For this table I ran VASP 6.6.1 with r2SCAN on 10 crystals of space group Imm2 and took their formation energy, density and mean nearest-neighbour distance from the output.

| crystal | formation energy (eV/atom) | density (g/cm³) | mean nearest-neighbour distance (Å) |
|---|---|---|---|
| TiAu3Pt5 | -0.335 | 18.684 | 2.75 |
| Cd3TeSeS | -0.680 | 5.373 | 2.65 |
| Ta2AsP | -0.812 | 11.724 | 2.55 |
| In4Cu4Se5S3 | -0.586 | 5.372 | 2.39 |
| Si3Ge2 | 0.012 | 3.619 | 2.38 |
| ZrHfTaNb2N5 | -1.477 | 10.520 | 2.20 |
| ZrHf2TiWN5 | -1.559 | 11.371 | 2.19 |
| KLaRu2O6 | -1.964 | 6.506 | 2.08 |
| Ti2SiSnO8 | -2.797 | 5.038 | 1.86 |
| HfSi2SnO8 | -2.746 | 6.627 | 1.81 |

I get the highest formation energy for Si3Ge2 (0.012 eV/atom) and the lowest formation energy for Ti2SiSnO8 (-2.797 eV/atom). There is a loose tendency for crystals with a larger mean nearest-neighbour distance to have a higher formation energy too. An exception I noticed is Cd3TeSeS: its mean nearest-neighbour distance of 2.65 Å is above the 2.38 Å of Si3Ge2, but its formation energy, -0.680 eV/atom, is lower than the 0.012 eV/atom I get for Si3Ge2.